Listed here are 13 crystals of space group Imm2 together with their density and volume per atom. The values were computed with PBE in the unnamed plane-wave code. The mean atomic mass requires no calculation of the kind described here. It is fixed by the formula.

\begin{tabular}{lrrr}
\hline
crystal & density (g/cm³) & volume per atom (Å³) & mean atomic mass (u) \\
\hline
C & 2.587 & 7.71 & 12 \\
Si3Ge5O16 & 5.359 & 9.08 & 29 \\
MgF2 & 3.061 & 11.27 & 21 \\
Be3S2 & 1.884 & 16.07 & 18 \\
PN & 2.135 & 17.49 & 22 \\
Be3TeSe2 & 4.538 & 19.06 & 52 \\
SiGe5 & 4.702 & 23.03 & 65 \\
GaF & 3.195 & 23.06 & 44 \\
Al3Ga2As5 & 4.189 & 23.59 & 60 \\
ZnCd2SeS2 & 4.779 & 25.09 & 72 \\
CdSe & 5.344 & 29.73 & 96 \\
Ga3Bi2As & 6.481 & 29.98 & 117 \\
In3BiSb2 & 5.847 & 37.72 & 133 \\
\hline
\end{tabular}

The highest density in the table is that of Ga3Bi2As, at 6.481 g/cm³, and the lowest is that of Be3S2, at 1.884 g/cm³. As a tendency, the crystals whose density is higher also show a higher mean atomic mass. An exception is found in Si3Ge5O16 and SiGe5: the density of Si3Ge5O16 is higher (5.359 g/cm³ against 4.702 g/cm³), but its mean atomic mass of 29 u is lower than the 65 u of SiGe5. SiGe5 is the less dense of the two even though its atoms are heavier. The reason is that they take up more room, with a volume per atom of 23.03 Å³ against 9.08 Å³ for Si3Ge5O16. Since density is the mean atomic mass divided by the volume per atom, the larger volume outweighs the heavier atoms.